I ran revPBE calculations in SIESTA 5.4.2 for 14 crystals that contain chromium, and the table collects the resulting mean nearest-neighbour distance and density. Keep in mind that the average atomic mass is simply worked out from the formula and involves no calculation of the crystal.

```
crystal,structure,mean atomic mass (u),mean nearest-neighbour distance (Å),density (g/cm³)
CrSeO4,C2/c,32.5,1.796,3.3
CrWO6,P4/mmm,41.5,1.854,5.2
Cr2F5,C2/c,28.4,1.950,3.5
CrFeO3,R32,31.2,1.968,5.1
CrB,I4_1/amd,31.4,1.975,6.2
Ta3VCr2C6,P3,64.2,2.032,9.7
CaLu2CrO6,R-3,53.8,2.047,6.8
Ta3V2CrC6,P-6,64.1,2.049,9.6
CaLa2CrO6,R-3,46.6,2.076,5.6
TiCrCN,R3m,31.5,2.083,5.5
TaCr3Si4,R3,56.2,2.372,7.0
TiCr2Mo,Heusler,62.0,2.628,7.4
HfCr2,cubic Laves,94.2,2.667,10.3
Zr10CrSb5,I422,98.3,2.880,7.3
```

At the top end of the mean nearest-neighbour distance column sits Zr10CrSb5 with 2.880 Å. At the bottom end sits CrSeO4 with 1.796 Å. On the whole, the mean nearest-neighbour distance rises along with the density: where the density is higher, the mean nearest-neighbour distance is usually larger too.

The trend does not hold everywhere. Ta3VCr2C6 has a higher density than TiCrCN (9.7 g/cm³ vs. 5.5 g/cm³), and still its mean nearest-neighbour distance (2.032 Å) is smaller than that of TiCrCN (2.083 Å). Another exception shows up when Ta3V2CrC6 is compared with TaCr3Si4. The density of Ta3V2CrC6 is higher, 9.6 g/cm³ against 7.0 g/cm³, yet its mean nearest-neighbour distance is smaller: 2.049 Å for Ta3V2CrC6 and 2.372 Å for TaCr3Si4.